### Crystals of two elements: density of states at the Fermi level and Fermi velocity

Each row holds one of 11 crystals of two elements, with its density of states at the Fermi level and Fermi velocity as calculated by LDA in Quantum ESPRESSO 7.5.

| crystal | structure | DOS at the Fermi level (states/eV per atom) | mean Fermi velocity (×10⁵ m/s) |
|---|---|---|---|
| VSi | rock salt | 0.96 | 3.67 |
| IrS2 | CdI2 type | 0.45 | 4.90 |
| AlW | Cmme | 0.59 | 5.00 |
| MnAu | CsCl type | 0.71 | 5.60 |
| PtW | P4/nmm | 0.52 | 5.86 |
| CuW | Cmme | 0.54 | 5.87 |
| AgW | Cmme | 0.46 | 6.08 |
| AgSe | C2/c | 0.42 | 6.34 |
| WC | rock salt | 0.55 | 7.42 |
| TiN | rock salt | 0.40 | 7.43 |
| HfN | rock salt | 0.30 | 11.11 |

The density of states at the Fermi level ranges from 0.30 states/eV per atom for HfN to 0.96 states/eV per atom for VSi. Crystals with a higher Fermi velocity mostly have a lower density of states at the Fermi level. Compare WC with IrS2: WC has a higher Fermi velocity (7.42 ×10⁵ m/s against 4.90 ×10⁵ m/s), and still its density of states at the Fermi level is higher (0.55 states/eV per atom against 0.45 states/eV per atom).